Crystals of space group P4/mmm that contain palladium: degree of spin polarisation near the Fermi level, maximum atomic spin moment and density of states near the Fermi level

This table covers 7 crystals of space group P4/mmm that contain palladium. Their degree of spin polarisation near the Fermi level, maximum atomic spin moment and density of states near the Fermi level were calculated in VASP 6.6.1 at the r2SCAN level. Structural relaxation was done separately, with PBE. No calculation is needed for the mean atomic mass, which the formula fixes.

```
crystal    degree of spin polarisation (%)  mean atomic mass (u)  max. spin moment of an atom (μB)  DOS within 0.2 eV of the Fermi level (states/eV per atom)
Mn6PdRuN2                             23.2                  56.5                               3.6                                                      0.779
Zn2FePd                               37.0                  73.3                               2.8                                                      0.376
Mn2PdPt                               32.1                 102.8                               4.1                                                      0.449
Ni3Pd                                 75.4                  70.6                               0.9                                                      1.343
Fe3Co2Pd                              45.3                  65.3                               3.2                                                      0.435
Fe5Co4Pd                              36.1                  62.1                               3.2                                                      0.391
Mn2CoPd                               20.8                  68.8                               3.7                                                      0.343
```

The largest maximum atomic spin moment in the table belongs to Mn2PdPt (4.1 μB), the smallest to Ni3Pd (0.9 μB). As the maximum atomic spin moment rises, the degree of spin polarisation near the Fermi level mostly drops, though not in every case.

Mn2PdPt runs against this trend: its maximum atomic spin moment is larger than that of Mn6PdRuN2 (4.1 μB against 3.6 μB), yet its degree of spin polarisation near the Fermi level, at 32.1 %, is higher than the 23.2 % of Mn6PdRuN2. The 3 crystals that contain manganese have a mean maximum atomic spin moment of 3.8 μB, the others 2.5 μB.